Table contents: ionisation energy, minimum direct gap and electron affinity of 9 single layers, from PBEsol calculations performed with GPAW 26.7.0 with local orbitals. Structural relaxation was performed with r2SCAN before the property calculations.

| crystal | ionisation energy (eV) | minimum direct gap (eV) | electron affinity (eV) |
|---|---|---|---|
| Mg2Br3Cl | 6.791 | 3.5 | 3.258 |
| W2SeS3 | 5.559 | 1.8 | 3.823 |
| Bi2Te3 | 5.146 | 1.2 | 4.107 |
| Mo2SeS3 | 5.790 | 1.6 | 4.286 |
| Bi2S3 | 5.758 | 1.5 | 4.310 |
| Bi2Se3 | 5.463 | 1.2 | 4.359 |
| BiSb3Te3Se3 | 5.080 | 0.9 | 4.546 |
| GaBi2SbTe6 | 4.963 | 0.7 | 4.577 |
| Zr2Se3S | 6.413 | 0.8 | 5.688 |

The minimum direct gap ranges from 0.7 eV for GaBi2SbTe6 to 3.5 eV for Mg2Br3Cl. A larger electron affinity is mostly accompanied by a smaller minimum direct gap.

For Bi2S3 and Bi2Te3 the trend does not hold: Bi2S3 has the larger electron affinity (4.310 eV, 4.107 eV for Bi2Te3), and its minimum direct gap of 1.5 eV is larger than the 1.2 eV of Bi2Te3. Mean minimum direct gap: 1.1 eV for the 5 crystals that contain bismuth, 1.9 eV for the rest.